**Table of formation energy, lattice parameter c, density of states at the Fermi level and volume per atom: crystals of space group P-62m that contain boron**

The table below lists the formation energy, lattice parameter c, density of states at the Fermi level and volume per atom of 6 crystals of space group P-62m that contain boron, all calculated with r2SCAN in the unnamed plane-wave code.

```
crystal  formation energy (eV/atom)  c (Å)  DOS at the Fermi level (states/eV per atom)  volume per atom (Å³)
Ga2Ni6B                      -0.293   2.74                                        0.622                10.582
Ni6Sn2B                      -0.129   3.06                                        0.456                12.296
Ni6Pb2B                       0.076   3.18                                        0.491                13.193
Ti6Si2B                      -0.706   3.30                                        0.524                14.581
Ta6Si2B                      -0.485   3.35                                        0.891                15.348
Mg6Si2B                       0.030   3.71                                        0.167                17.623
```

The densities of states at the Fermi level range from 0.167 states/eV per atom for Mg6Si2B to 0.891 states/eV per atom for Ta6Si2B. Taken as a whole, the entries with a higher formation energy show a lower density of states at the Fermi level in most cases. The trend does not hold for Ga2Ni6B and Ti6Si2B. Although the formation energy of Ga2Ni6B is higher (-0.293 eV/atom compared with -0.706 eV/atom), its density of states at the Fermi level of 0.622 states/eV per atom is higher than the 0.524 states/eV per atom of Ti6Si2B.